### Calculated change in volume per atom, distance to the site's neighbours and maximum atomic spin moment of iron-doped crystals that contain aluminium

We report the change in volume per atom, distance to the site's neighbours and maximum atomic spin moment of 13 iron-doped crystals that contain aluminium, calculated at the PBEsol level with VASP 6.6.1.

| crystal | crystal structure | defect | change in volume (%) | mean distance to neighbours (Å) | max. spin moment of an atom (μB) |
|---|---|---|---|---|---|
| Li5Al4 | P-3m1 | Fe-doped, cell of 36 atoms | -1.561 | 2.820 | 1.996 |
| TaNbAl6 | C2/m | Fe-doped, cell of 24 atoms | -0.489 | 2.783 | 2.705 |
| Al2Cu | P-3m1 | Fe-doped, cell of 27 atoms | -0.985 | 2.673 | 1.506 |
| AlIr | CsCl type | Fe-doped, cell of 32 atoms | -0.121 | 2.598 | 3.070 |
| AlCo | WC type | Fe-doped, cell of 36 atoms | 0.075 | 2.576 | 1.122 |
| MnAl2Ni3 | P4/mmm | Fe-doped, cell of 24 atoms | -0.145 | 2.478 | 3.416 |
| CrAlCo2 | Heusler | Fe-doped, cell of 32 atoms | -0.073 | 2.442 | 2.729 |
| AlGa2P3 | P3m1 | Fe-doped, cell of 24 atoms | -1.330 | 2.243 | 2.431 |
| InAlN2 | P3m1 | Fe-doped, +1.6% biaxial strain in the (0001) plane, cell of 36 atoms | 0.059 | 2.030 | 3.714 |
| ScAlN2 | Cm | Fe-doped, +1.5% biaxial strain in the (10-10) plane, cell of 36 atoms | 0.226 | 1.995 | 3.573 |
| Al5BN6 | R3 | Fe-doped, cell of 48 atoms | 0.307 | 1.965 | 3.659 |
| GaAlN2 | Pmn2_1 | Fe-doped, cell of 32 atoms | 0.081 | 1.954 | 3.716 |
| AlN | wurtzite | Fe-doped, −0.5% biaxial strain in the (0001) plane, cell of 36 atoms | 0.334 | 1.946 | 3.706 |

On the whole, the data show an inverse tendency, with a smaller maximum atomic spin moment mostly found alongside a larger distance to the site's neighbours. Comparing Fe-doped TaNbAl6 with Fe-doped AlCo illustrates a departure from the trend. With a distance to the site's neighbours of 2.783 Å against 2.576 Å, Fe-doped TaNbAl6 might be expected to follow the pattern, yet its maximum atomic spin moment of 2.705 μB is larger than the 1.122 μB found for Fe-doped AlCo. Fe-doped GaAlN2 shows the largest maximum atomic spin moment of the set (3.716 μB). At the other end lies Fe-doped AlCo, with 1.122 μB. Averaged over the 5 crystals that contain nitrogen, the maximum atomic spin moment is 3.674 μB. For the other crystals the mean is 2.372 μB. Despite an almost identical distance to the site's neighbours, at 2.598 Å for Fe-doped AlIr and 2.576 Å for Fe-doped AlCo, the two crystals differ markedly in maximum atomic spin moment: 3.070 μB against 1.122 μB.